The rows hold 10 crystals that contain yttrium. Their shear modulus, elastic constant C44 and elastic constant C12 are calculated values, obtained with optB88-vdW in SIESTA.

```
crystal                   shear modulus (GPa)  C44 (GPa)  C12 (GPa)
YPb3 (Cu3Au type)                        8.70       16.6      46.75
Y4PTe3 (Pm-3m)                          33.95       17.5      16.87
YS (rock salt)                          45.83       23.1      22.73
YAlN2 (P3m1)                            40.25       27.7      81.03
YGaN2 (R-3m)                            41.89       60.0     128.12
Y2PN (P4/mmm)                           82.12       71.0      68.59
Y2InN3 (P-3m1)                          87.62       72.2      93.91
Y4PN3 (Pm-3m)                           98.66       91.5      55.62
YScAlN3 (P3m1)                         117.83      120.5     121.40
YAlO3 (cubic perovskite)               145.40      155.1     118.05
```

Elastic constant C12 and elastic constant C44 go together, as a rule. A higher elastic constant C12 mostly comes with a higher elastic constant C44. Exceptions exist. Take YGaN2: its elastic constant C12, 128.12 GPa, is higher than that of Y4PN3, 55.62 GPa. Yet its elastic constant C44, 60.0 GPa, is lower than that of Y4PN3, 91.5 GPa.